We calculated the minimum optical phonon frequency, band gap and maximum zone-centre phonon frequency without LO shift of 7 crystals that contain magnesium with r2SCAN in GPAW. The results are collected in the table. The column with the mean atomic mass follows from the formula alone.

| crystal | min. optical phonon at Γ (cm⁻¹) | band gap (eV) | max. phonon at Γ, no LO shift (cm⁻¹) | mean atomic mass (u) |
|---|---|---|---|---|
| MgTiO3 (cubic perovskite) | -257.33 | 2.49 | 645.5 | 24.0 |
| MgZn2HgSe4 (Pmm2) | 28.20 | 1.23 | 308.7 | 83.9 |
| MgSiAs2 (P3m1) | 56.39 | 0.00 | 456.1 | 50.6 |
| MgS (wurtzite) | 91.85 | 4.14 | 340.4 | 28.2 |
| Mg3As2 (P-3m1) | 113.90 | 1.42 | 295.6 | 44.6 |
| LiMgSn (half-Heusler) | 152.77 | 0.00 | 392.0 | 50.0 |
| Mg2FeH6 (Fm-3m) | 183.56 | 2.47 | 1993.0 | 12.3 |

Crystals with a larger band gap mostly have a lower mean atomic mass. MgS and Mg2FeH6 run against this tendency. The band gap is 4.14 eV for MgS and 2.47 eV for Mg2FeH6, but the mean atomic mass of MgS, 28.2 u, is higher than that of Mg2FeH6, 12.3 u.

Imaginary phonon frequencies are reported here with a negative sign. Wherever one appears, the structure is unstable in this form.